Below are 14 point defects in crystals that contain yttrium. Their gap between filled and empty levels and defect formation energy come from PBEsol calculations carried out in GPAW.

\begin{tabular}{lrrrr}
\hline
crystal & crystal structure & defect & gap between filled and empty levels (eV) & defect formation energy (eV) \\
\hline
YNiBi & I-4m2 & Y vacancy, +2\% biaxial strain in the (001) plane, cell of 23 atoms & 0.000 & 4.1 \\
Y2Sc3N5 & C2/m & Y-on-Sc antisite (site 1 of 2), cell of 30 atoms & 0.000 & 0.6 \\
YPtBi & R3m & Pt-on-Y antisite, −1.5\% biaxial strain in the (111) plane, cell of 24 atoms & 0.000 & 4.5 \\
Y6AlGaC2 & Fm-3m & Y vacancy, cell of 29 atoms & 0.000 & 3.9 \\
Y3TlC & Pm-3m & Y-on-Tl antisite, cell of 40 atoms & 0.000 & 3.5 \\
Y3SiF5 & P-62m & F vacancy (2-fold site), cell of 26 atoms & 0.000 & 5.7 \\
LaY3N4 & Cmmm & Y interstitial, cell of 33 atoms & 0.000 & 4.5 \\
YSc3AlN5 & Cm & Y-on-Sc antisite (site 1 of 3), cell of 30 atoms & 0.129 & 1.0 \\
YNbGe2O8 & I-4 & Ge vacancy (site 1 of 2), cell of 23 atoms & 0.454 & 10.0 \\
Y2ZnS4 & spinel & S vacancy, cell of 27 atoms & 0.645 & 3.9 \\
YNbO4 & P2\_1 & Nb vacancy, cell of 23 atoms & 0.678 & 14.8 \\
Y2Se2S & P-6m2 & Se-on-S antisite, −1\% biaxial strain in the (0001) plane, cell of 35 atoms & 0.714 & 0.9 \\
Y2Sc3InN6 & C2/m & In-on-Y antisite, cell of 24 atoms & 0.920 & 4.1 \\
YSc2In2N5 & R-3m & In-on-Sc antisite, cell of 30 atoms & 1.653 & 4.5 \\
\hline
\end{tabular}

No clear link between defect formation energy and gap between filled and empty levels can be seen in these values. Among these crystals, the Y-on-Sc antisite in Y2Sc3N5 has the lowest defect formation energy, 0.6 eV, while that of the Nb vacancy in YNbO4 is highest, 14.8 eV.